## Table of band gap and mean nearest-neighbour distance: crystals of space group Fd-3m that contain cadmium

For 6 crystals of space group Fd-3m that contain cadmium, the table shows band gap and mean nearest-neighbour distance. These are results of PBE calculations run in Quantum ESPRESSO. The mean atomic mass comes from the formula, not from the calculations.

```
crystal,band gap (eV),mean atomic mass (u),mean nearest-neighbour distance (Å)
LiCd,0.000,60,2.917
CdNiO2,0.000,51,2.199
Cd2Bi2O7,0.000,69,2.179
Cd2Sb2O7,0.369,53,2.074
Ta2Cd2O7,2.039,64,2.063
Nb2Cd2O7,1.983,48,2.060
```

As a rule, though with exceptions, a crystal with a larger band gap here has a smaller mean nearest-neighbour distance. Not every pair follows the tendency. Ta2Cd2O7 has a larger band gap than Nb2Cd2O7 (2.039 eV and 1.983 eV), but its mean nearest-neighbour distance is larger (2.063 Å and 2.060 Å).